The table lists the ionisation energy, minimum direct gap and electron affinity of 7 films with (111) faces, which we calculate with LDA in Quantum ESPRESSO.

| crystal | crystal structure | film | ionisation energy (eV) | minimum direct gap (eV) | electron affinity (eV) |
|---|---|---|---|---|---|
| CsLiGeCl6(111) | – | 11 Å, Li at the surface | 7.83 | 1.757 | 6.1 |
| Ag2O(111) | Pn-3m | 8.0 Å | 5.40 | 0.655 | 4.8 |
| Cs2GeCl6(111) | Fm-3m | 5.7 Å | 6.73 | 2.324 | 4.4 |
| Ge(111) | diamond | 9.8 Å, H-capped | 4.58 | 0.448 | 4.1 |
| Na2Te(111) | antifluorite | 12.3 Å | 4.32 | 2.120 | 2.2 |
| K2Se(111) | antifluorite | 12.9 Å | 3.61 | 2.135 | 1.6 |
| K2S(111) | antifluorite | 8.3 Å | 3.50 | 2.265 | 1.4 |

The largest value of the ionisation energy belongs to CsLiGeCl6(111) (7.83 eV) and the smallest to K2S(111) (3.50 eV). Crystals with a higher ionisation energy mostly have a larger electron affinity as well.

Cs2GeCl6(111) departs from this tendency. Its ionisation energy is higher than that of Ag2O(111) (6.73 eV against 5.40 eV), but its electron affinity is smaller (4.4 eV against 4.8 eV). Grouping the 3 crystals that contain germanium gives a mean ionisation energy of 6.38 eV. Outside this group the mean is 4.21 eV.